# Crystals that contain indium: formation energy and shear modulus

Values: formation energy and shear modulus of 10 crystals that contain indium, obtained from PET-OMat-S+D3(BJ) calculations run in UPET.

| crystal | formation energy (eV/atom) | shear modulus (GPa) |
|---|---|---|
| InBiSb6Te12 (Pm) | -0.155 | 16 |
| InSb3Te3Se3 (R3m) | -0.229 | 15 |
| Al3In3As5P (P3m1) | -0.272 | 31 |
| InSe (R3m) | -0.490 | 15 |
| Ga3InSe4 (Pm) | -0.526 | 18 |
| In8Se5S3 (Cm) | -0.530 | 15 |
| GaIn3Se2S2 (Pm) | -0.550 | 16 |
| Sc3Ga2InN6 (C2) | -1.050 | 112 |
| Sc6AlInN8 (Pmmm) | -1.703 | 142 |
| Sc9Al2InN12 (C2/m) | -1.778 | 148 |

In most pairs of crystals, the one with the higher formation energy has the lower shear modulus. The trend fails for Al3In3As5P against In8Se5S3. With the higher formation energy (-0.272 eV/atom against -0.530 eV/atom), Al3In3As5P has the higher shear modulus (31 GPa against 15 GPa). InBiSb6Te12 and InSe form one more exception, as InBiSb6Te12 has the higher formation energy of the two (-0.155 eV/atom and -0.490 eV/atom) but a higher shear modulus (16 GPa and 15 GPa). Averaged over the 3 crystals that contain scandium, the shear modulus is 134 GPa, against 18 GPa for the remainder.